Crystals that contain yttrium and their Young's modulus, elastic constant C13 and band gap

Each row is one of 16 crystals that contain yttrium. The columns give the Young's modulus, elastic constant C13 and band gap. These are calculated values (PBEsol, GPAW 26.7.0).

| crystal | structure | Young's modulus (GPa) | C13 (GPa) | band gap (eV) |
|---|---|---|---|---|
| YTaSi2O8 | I-4 | 272.46 | 148.00 | 3.41 |
| YTaSi2O8 | I-4m2 | 255.67 | 138.01 | 3.44 |
| YTaGe2O8 | I-4 | 217.38 | 135.52 | 3.34 |
| YTaSiGeO8 | I-4 | 203.23 | 133.92 | 3.43 |
| Y2ScInN4 | P4mm | 266.36 | 112.94 | 0.35 |
| LuYO3 | P3m1 | 133.91 | 105.62 | 4.20 |
| Y2O3 | P-3m1 | 142.10 | 101.43 | 4.15 |
| YScN2 | P4/mmm | 341.37 | 90.43 | 0.00 |
| Lu2YScO6 | R3 | 186.95 | 69.04 | 4.09 |
| YZnAgP2 | P3m1 | 108.64 | 59.10 | 0.29 |
| YB2C2 | P4/mbm | 325.88 | 41.70 | 0.00 |
| YAlAs2 | P4/mmm | 101.17 | 31.86 | 0.00 |
| RbYS2 | R-3m | 72.12 | 26.64 | 2.15 |
| KYS2 | R-3m | 75.13 | 26.16 | 2.17 |
| Y4P2Se3 | P-6m2 | 51.77 | 24.85 | 0.00 |
| LiYTe2 | R-3m | 55.73 | 21.26 | 0.74 |

The elastic constant C13 is highest for YTaSi2O8 (I-4) (148.00 GPa) and lowest for LiYTe2 (21.26 GPa). Crystals with a higher Young's modulus tend to have a higher elastic constant C13 as well. The trend is not strict. For YScN2 the Young's modulus is 341.37 GPa, for YTaGe2O8 it is 217.38 GPa. So YScN2 has the higher Young's modulus. But the elastic constant C13 of YScN2 (90.43 GPa) is lower than that of YTaGe2O8 (135.52 GPa). Group the crystals by whether they contain tantalum. The 4 that do have a mean elastic constant C13 of 138.86 GPa. Those that do not have a mean of 59.25 GPa.